# Crystals of space group P-43m: density, volume per atom and formation energy

Using VASP with HSE06, we computed the density, volume per atom and formation energy of 10 crystals of space group P-43m. The results are listed in the table. Unlike the other columns, the mean atomic mass did not come from the calculations, since it follows from the formula alone.

| crystal | density (g/cm³) | volume per atom (Å³) | formation energy (eV/atom) | mean atomic mass (u) |
|---|---|---|---|---|
| Nb4Co4SiGe3 | 8.00 | 14.77 | −0.481 | 71.1 |
| Hg3PbSe4 | 7.28 | 32.05 | −0.301 | 140.6 |
| Hg3PbTe4 | 7.10 | 38.56 | −0.229 | 164.9 |
| Zn3PbTe4 | 5.68 | 33.39 | −0.430 | 114.2 |
| Ga4Sb3P | 5.28 | 26.56 | −0.262 | 84.4 |
| GaB3N4 | 4.63 | 7.09 | −0.799 | 19.8 |
| Ga3InP4 | 4.31 | 21.59 | −0.441 | 56.0 |
| Mn3BeSe4 | 4.28 | 23.74 | −0.973 | 61.2 |
| Zn3CuS4 | 4.15 | 19.38 | −0.662 | 48.5 |
| Ca4H7F | 1.93 | 13.37 | −1.024 | 15.5 |

Crystals with a higher density tended to have a higher mean atomic mass as well. Nb4Co4SiGe3 and Hg3PbTe4 went against this. With 8.00 g/cm³, Nb4Co4SiGe3 had a higher density than Hg3PbTe4, which had 7.10 g/cm³. Even so, the mean atomic mass of Nb4Co4SiGe3, 71.1 u, was lower than that of Hg3PbTe4, 164.9 u. The volume per atom explained why Hg3PbTe4 was less dense than Nb4Co4SiGe3 despite its heavier atoms: it was 38.56 Å³ for Hg3PbTe4 against 14.77 Å³ for Nb4Co4SiGe3. The highest density in the table was found for Nb4Co4SiGe3, at 8.00 g/cm³, while the lowest density was that of Ca4H7F, at 1.93 g/cm³.